The maximum zone-centre phonon frequency without LO shift, Young's modulus and bulk modulus were calculated for 13 crystals that contain aluminium. The method is MACE-MPA-0+D3(BJ). The program is MACE 0.3.16.

```
crystal              max. phonon at Γ, no LO shift (cm⁻¹)  Young's modulus (GPa)  bulk modulus (GPa)
Sc2Al2InN5 (I4/mmm)                                748.12                 342.58                 214
CaZrAl2O6 (P4/mmm)                                 842.58                 335.74                 200
ScZn2Al3O8 (Cm)                                    717.36                 195.53                 190
ScAl3O6 (Cm)                                       908.39                 175.33                 184
Al4GeO8 (C2/m)                                     854.28                 244.52                 172
Ba2TaAlO6 (Fm-3m)                                  761.84                 253.20                 170
Al5Ga2As7 (C2)                                     346.39                  93.69                  85
AlGa4As5 (I-4m2)                                   351.35                  94.35                  77
MgAl2Se2S2 (R-3m)                                  566.03                  63.83                  52
AlCd2AgTe4 (I-42m)                                 287.42                  33.10                  42
Al8Se7S (Cm)                                       433.71                  47.10                  34
AlIn2Se3 (P1)                                      320.10                  35.81                  24
LaAlTe3 (P3m1)                                     358.36                  27.11                  21
```

The largest value of the Young's modulus is 342.58 GPa, for Sc2Al2InN5. The smallest is 27.11 GPa, for LaAlTe3. Crystals with a higher Young's modulus mostly have a higher bulk modulus. Ba2TaAlO6 is an exception. Its Young's modulus is higher than that of ScZn2Al3O8 (253.20 GPa against 195.53 GPa). But its bulk modulus is lower: 170 GPa against 190 GPa.